The values in the table were obtained from PBE calculations in Quantum ESPRESSO 7.5 and cover the density of states near the Fermi level and lattice parameter a of 10 crystals of space group I4/mcm.

```
crystal  DOS within 0.2 eV of the Fermi level (states/eV per atom)  a (Å)
CaOsSe3                                                       0.64   6.33
CaRuO3                                                        0.47   5.42
CaOsO3                                                        0.54   5.60
Ni2B                                                          0.63   4.97
CuRu2                                                         1.16   6.00
Zr2Si                                                         0.54   6.63
Zr2Ni                                                         1.08   6.50
Tl2Au                                                         0.40   7.45
CuRh2                                                         1.38   6.03
Al2Cu                                                         0.35   6.05
```

The density of states near the Fermi level did not follow the lattice parameter a in any clear way across these crystals. The density of states near the Fermi level ranged from 0.35 states/eV per atom for Al2Cu to 1.38 states/eV per atom for CuRh2, so these two crystals had the lowest and the highest density of states near the Fermi level in the set. For CuRh2 and Al2Cu, the lattice parameter a was almost the same (6.03 Å and 6.05 Å), while the density of states near the Fermi level was clearly different (1.38 states/eV per atom and 0.35 states/eV per atom).